Quantum ESPRESSO 7.5 calculations with PBEsol give the maximum atomic spin moment and formation energy listed here for 7 crystals that contain gallium. The mean atomic mass follows directly from the composition and was not calculated.

| crystal | structure | mean atomic mass (u) | max. spin moment of an atom (μB) | formation energy (eV/atom) |
|---|---|---|---|---|
| V2MnGaO6 | R3 | 32.25 | 3.686 | -2.052 |
| Ga2FeO4 | spinel | 37.04 | 3.179 | -1.632 |
| Mn6Ga2Fe6AsP | I-42m | 56.88 | 2.050 | -0.119 |
| MnGaFe | P6_3/mmc | 60.17 | 2.508 | -0.029 |
| VGaO3 | R32 | 33.73 | 1.463 | -2.082 |
| Mn3Ga | I4/mmm | 58.63 | 2.584 | -0.098 |
| ZnGa2In2CuO8 | Pm | 44.71 | 0.620 | -1.546 |

The maximum atomic spin moment is largest for V2MnGaO6, at 3.686 μB, and smallest for ZnGa2In2CuO8, at 0.620 μB. Here the maximum atomic spin moment says little about the mean atomic mass.